**Crystals of space group P3m1: effective electron mass and effective hole mass**

For 11 crystals of space group P3m1, the table gives the effective electron mass and effective hole mass that HSE06 calculations in VASP yield. We take the mean atomic mass from the chemical formula. No calculation is needed for it.

| crystal | mean atomic mass (u) | electron mass (mₑ) | hole mass (mₑ) |
|---|---|---|---|
| MgBeHg2Te4 | 118 | 0.09 | 0.2 |
| ZnHgSeS | 94 | 0.10 | 0.3 |
| Mg2CdHgTe4 | 109 | 0.11 | 0.3 |
| InAlSb2 | 96 | 0.12 | 0.2 |
| MgBeCd2Te4 | 96 | 0.15 | 0.4 |
| HgPbSeS | 130 | 0.19 | 0.6 |
| Al3Ga2InP6 | 43 | 0.31 | 0.4 |
| GaAlP2 | 40 | 0.32 | 0.3 |
| GeSiC2 | 31 | 0.38 | 0.5 |
| SiSn3O8 | 43 | 0.40 | 2.9 |
| Zr2HfSiC4 | 55 | 0.54 | 1.1 |

In most cases, a crystal with a larger effective hole mass also shows a larger effective electron mass. Compare MgBeCd2Te4 with GaAlP2: the effective hole mass is 0.4 mₑ for MgBeCd2Te4 and 0.3 mₑ for GaAlP2, while the effective electron mass is 0.15 mₑ and 0.32 mₑ. So the crystal with the larger effective hole mass here has the smaller effective electron mass. The smallest effective electron mass belongs to MgBeHg2Te4 (0.09 mₑ), the largest effective electron mass to Zr2HfSiC4 (0.54 mₑ).